**Computed maximum atomic spin moment and band gap for crystals of space group R3 that contain oxygen**

For 7 crystals of space group R3 that contain oxygen, the table gives the maximum atomic spin moment and band gap obtained from LDA calculations in GPAW. All calculations start from structures previously relaxed with PBEsol. The column of mean atomic mass needs no calculation, since it follows from the formula. The band gaps here come from LDA, which usually gives values smaller than measured. Some of these crystals exist only on paper, and calculations like these do not tell whether all of them can be made.

```
crystal    mean atomic mass (u)  max. spin moment of an atom (μB)  band gap (eV)
TiCu2SnO6                    39                             0.625          0.000
Fe2RuBiO6                    52                             3.384          0.000
TiFe2BiO6                    46                             3.403          0.000
ScFe2BiO6                    46                             3.473          0.611
AlFe2BiO6                    44                             3.482          0.234
BaTiFe2O6                    39                             3.487          0.559
BaFe2SnO6                    46                             3.547          0.256
```

Among these crystals, BaFe2SnO6 has the largest maximum atomic spin moment, at 3.547 μB, while TiCu2SnO6 has the smallest, at 0.625 μB. Crystals with a larger band gap mostly have a larger maximum atomic spin moment as well. Compare ScFe2BiO6 and BaFe2SnO6. Although the band gap of ScFe2BiO6 is larger (0.611 eV against 0.256 eV), its maximum atomic spin moment (3.473 μB) is smaller than the 3.547 μB of BaFe2SnO6.